### Band gap and mean nearest-neighbour distance for crystals of space group P312 that contain molybdenum, as calculated

For 12 crystals of space group P312 that contain molybdenum, the table gives the band gap and mean nearest-neighbour distance. These are calculated values, obtained with r2SCAN in VASP. The mean atomic mass is fixed by the composition, so it is given here without any calculation.

```
crystal    band gap (eV)  mean nearest-neighbour distance (Å)  mean atomic mass (u)
Al7Pt3WMo            0.0                               2.6720                    88
Al7Rh3WMo            0.0                               2.6248                    65
ZrHfMo4N6            0.0                               2.2010                    61
MoSnPbO6             1.1                               2.0106                    58
BaWMoO6              0.0                               2.0325                    57
HfCdMoO6             2.5                               1.9839                    54
CdMoSnO6             2.2                               1.9887                    47
Al10WMo              0.0                               2.7351                    46
CaHfMoO6             3.0                               1.9897                    46
SrMoSnO6             2.4                               2.0114                    44
CaMoSnO6             2.4                               1.9941                    39
CaTiMoO6             3.0                               1.9727                    31
```

The mean nearest-neighbour distance ranges from 1.9727 Å for CaTiMoO6 up to 2.7351 Å for Al10WMo. Crystals with a larger mean nearest-neighbour distance mostly have a smaller band gap.

CaHfMoO6 and HfCdMoO6 go against this. Although CaHfMoO6 has the larger mean nearest-neighbour distance of the two (1.9897 Å and 1.9839 Å), its band gap of 3.0 eV is larger than the 2.5 eV of HfCdMoO6. MoSnPbO6 and HfCdMoO6 have nearly the same mean nearest-neighbour distance, 2.0106 Å and 1.9839 Å, but clearly different band gaps: 1.1 eV and 2.5 eV.